For 11 crystals of space group R-3c, the table shows volume per atom and maximum atomic spin moment. These are results of PBE calculations run in the unnamed code. Mean atomic mass is not a calculated result. It follows from the formula.

| crystal | volume per atom (Å³) | mean atomic mass (u) | max. spin moment of an atom (μB) |
|---|---|---|---|
| GdAl7Au3 | 18.305 | 85.18 | 6.989 |
| Gd2O3 | 15.553 | 72.50 | 6.789 |
| FeCO3 | 9.917 | 23.17 | 3.419 |
| LaMnO3 | 12.184 | 48.37 | 3.280 |
| YMnO3 | 11.374 | 38.37 | 3.278 |
| ScMnO3 | 10.707 | 29.58 | 3.272 |
| CoF3 | 12.351 | 28.98 | 2.235 |
| VBO3 | 9.101 | 21.95 | 1.589 |
| LaCoO3 | 11.414 | 49.17 | 1.111 |
| Fe2O3 | 8.751 | 31.94 | 0.864 |
| ScFeO3 | 9.708 | 29.76 | 0.814 |

The tendency is for the maximum atomic spin moment to be larger in crystals whose volume per atom is larger. CoF3 goes against this. Its volume per atom is larger than that of FeCO3 (12.351 Å³ against 9.917 Å³), yet its maximum atomic spin moment is smaller (2.235 μB against 3.419 μB).